# Calculated mean nearest-neighbour distance and elastic constant C11 of crystals that contain tellurium

The table below gives the mean nearest-neighbour distance and elastic constant C11 of 9 crystals that contain tellurium, as calculated with PET-OMat-S in UPET.

| crystal | mean nearest-neighbour distance (Å) | C11 (GPa) |
|---|---|---|
| Mn2TeS (P3m1) | 2.50 | 46 |
| Mg4TeSeS2 (P3m1) | 2.53 | 67 |
| Ga2NiTe4 (P-42m) | 2.56 | 41 |
| LiAlTe2 (R3m) | 2.61 | 50 |
| Cd6TeSe4S (P3m1) | 2.67 | 68 |
| CdSnTeSe (P3m1) | 2.81 | 48 |
| MgCdTe2 (P3m1) | 2.84 | 53 |
| HgPb2Te2Se (I4/mmm) | 2.85 | 44 |
| Sn5Te3Se2 (R-3m) | 3.12 | 66 |

Within this table, the mean nearest-neighbour distance gives no clear indication of the elastic constant C11.